**Maximum gap near the Fermi level and change in volume per atom in point defects in crystals that contain oxygen**

The table holds the maximum gap near the Fermi level and change in volume per atom of 16 point defects in crystals that contain oxygen. All values are my own calculations with HISS, run in the unnamed plane-wave code.

```json
[
  {"crystal": "PbO2", "crystal structure": "Pa-3", "defect": "N-doped, cell of 48 atoms", "max. gap near the Fermi level (eV)": 0.62, "change in volume (%)": 0.4},
  {"crystal": "GaAgO2", "crystal structure": "Pna2_1", "defect": "S-doped, cell of 32 atoms", "max. gap near the Fermi level (eV)": 2.20, "change in volume (%)": 2.9},
  {"crystal": "Pb3O4", "crystal structure": "Pbam", "defect": "Sn-doped, cell of 28 atoms", "max. gap near the Fermi level (eV)": 2.40, "change in volume (%)": -1.4},
  {"crystal": "CaWO4", "crystal structure": "I4_1/a", "defect": "Lu-doped, cell of 24 atoms", "max. gap near the Fermi level (eV)": 3.58, "change in volume (%)": -4.8},
  {"crystal": "Sr2TiO4", "crystal structure": "I4/mmm", "defect": "12.5% Se", "max. gap near the Fermi level (eV)": 3.78, "change in volume (%)": 30.2},
  {"crystal": "TiO2", "crystal structure": "I4_1/amd", "defect": "5.56% Pd", "max. gap near the Fermi level (eV)": 4.18, "change in volume (%)": 0.1},
  {"crystal": "YCuO2", "crystal structure": "R-3m", "defect": "La-doped, cell of 28 atoms", "max. gap near the Fermi level (eV)": 4.46, "change in volume (%)": 2.5},
  {"crystal": "ZnWO4", "crystal structure": "P2/c", "defect": "Mo-doped, cell of 24 atoms", "max. gap near the Fermi level (eV)": 4.98, "change in volume (%)": -0.1},
  {"crystal": "Y2Si2O7", "crystal structure": "P2_1/m", "defect": "Ga-doped, cell of 44 atoms", "max. gap near the Fermi level (eV)": 5.29, "change in volume (%)": 1.7},
  {"crystal": "MgGeO3", "crystal structure": "R-3", "defect": "16.7% S", "max. gap near the Fermi level (eV)": 5.56, "change in volume (%)": 21.3},
  {"crystal": "YTaO4", "crystal structure": "P2/c", "defect": "Sr-doped, cell of 24 atoms", "max. gap near the Fermi level (eV)": 5.62, "change in volume (%)": 4.4},
  {"crystal": "TiZnO3", "crystal structure": "R-3", "defect": "Cd-doped, cell of 40 atoms", "max. gap near the Fermi level (eV)": 5.64, "change in volume (%)": 1.8},
  {"crystal": "NbAlO4", "crystal structure": "C2/m", "defect": "16.7% Ga", "max. gap near the Fermi level (eV)": 6.04, "change in volume (%)": 0.9},
  {"crystal": "LaNbO4", "crystal structure": "I4_1/a", "defect": "Hf-doped, cell of 48 atoms", "max. gap near the Fermi level (eV)": 6.06, "change in volume (%)": 0.2},
  {"crystal": "MgAl2O4", "crystal structure": "Cmcm", "defect": "As-doped, cell of 70 atoms", "max. gap near the Fermi level (eV)": 6.14, "change in volume (%)": 2.0},
  {"crystal": "SrHfO3", "crystal structure": "I4/mcm", "defect": "K-doped, cell of 30 atoms", "max. gap near the Fermi level (eV)": 6.17, "change in volume (%)": 0.9}
]
```

I see no clear relation between the maximum gap near the Fermi level and the change in volume per atom in this table. MgGeO3 with 16.7% S and Sr-doped YTaO4 have nearly the same maximum gap near the Fermi level (5.56 eV and 5.62 eV), but clearly different values of change in volume per atom: 21.3 % and 4.4 %. For the 3 entries that contain titanium, the mean change in volume per atom comes to 10.7 %, compared with 2.4 % for all others.